**Table of mean nearest-neighbour distance and maximum zone-centre phonon frequency without LO shift for crystals that contain tin**

This table contains 9 crystals that contain tin together with their mean nearest-neighbour distance and maximum zone-centre phonon frequency without LO shift. None of the values were taken from elsewhere, since I calculated all of them with SevenNet-l3i5 in SevenNet 0.13.0.

| crystal | mean nearest-neighbour distance (Å) | max. phonon at Γ, no LO shift (cm⁻¹) |
|---|---|---|
| SnPbSeS (R3m) | 2.982 | 188.0 |
| AuSn (NiAs type) | 2.904 | 109.1 |
| InW6Sn (Pm-3) | 2.628 | 220.2 |
| Ti2SnPb3O9 (P4/mmm) | 2.150 | 728.5 |
| Sr3Ti2SnO9 (P4/mmm) | 2.141 | 760.5 |
| SrTi2SnO6 (P4/mmm) | 2.136 | 684.5 |
| ZrSnPb2O6 (Pm) | 2.128 | 659.6 |
| Al2SnPbO6 (Pmm2) | 1.957 | 760.7 |
| Si2GeSnO8 (Cmm2) | 1.828 | 842.6 |

There is a rough trend in the table. The crystals with a larger mean nearest-neighbour distance usually have a lower maximum zone-centre phonon frequency without LO shift. An example that breaks the pattern is Ti2SnPb3O9 compared with ZrSnPb2O6. Its mean nearest-neighbour distance (2.150 Å) is larger than that of ZrSnPb2O6 (2.128 Å), and still its maximum zone-centre phonon frequency without LO shift (728.5 cm⁻¹) is higher than the 659.6 cm⁻¹ of ZrSnPb2O6. The 6 crystals that contain oxygen have a mean maximum zone-centre phonon frequency without LO shift of 739.4 cm⁻¹, while the others have a mean of 172.4 cm⁻¹. The maximum zone-centre phonon frequency without LO shift ranges from 109.1 cm⁻¹ for AuSn to 842.6 cm⁻¹ for Si2GeSnO8.